**Results for films with (110) faces: work function and density of states near the Fermi level**

Each row of the table is one of 7 films with (110) faces, with its work function and density of states near the Fermi level as obtained from PBEsol calculations in SIESTA 5.4.2. Before these calculations, the structures had been relaxed with a different method, LDA.

| crystal | crystal structure | film | work function (eV) | DOS within 0.2 eV of the Fermi level (states/eV per atom) |
|---|---|---|---|---|
| Fe(110) | bcc | 13.6 Å | 4.71 | 0.987 |
| MnS(110) | rock salt | 10.1 Å | 4.05 | 0.774 |
| TiMoSi4(110) | F222 | 6.0 Å | 4.14 | 0.587 |
| NbAlRu2(110) | P4/mmm | 8.7 Å | 4.42 | 0.518 |
| MnRhP4(110) | P2/m | 9.7 Å | 5.00 | 0.478 |
| HfTiN2(110) | P4/mmm | 8.7 Å | 2.17 | 0.426 |
| CoOsSb4(110) | P2/m | 5.6 Å | 4.19 | 0.369 |

Knowing the density of states near the Fermi level of a crystal in this set says little about its work function. The highest density of states near the Fermi level in the table belongs to Fe(110) (0.987 states/eV per atom), and the lowest to CoOsSb4(110) (0.369 states/eV per atom).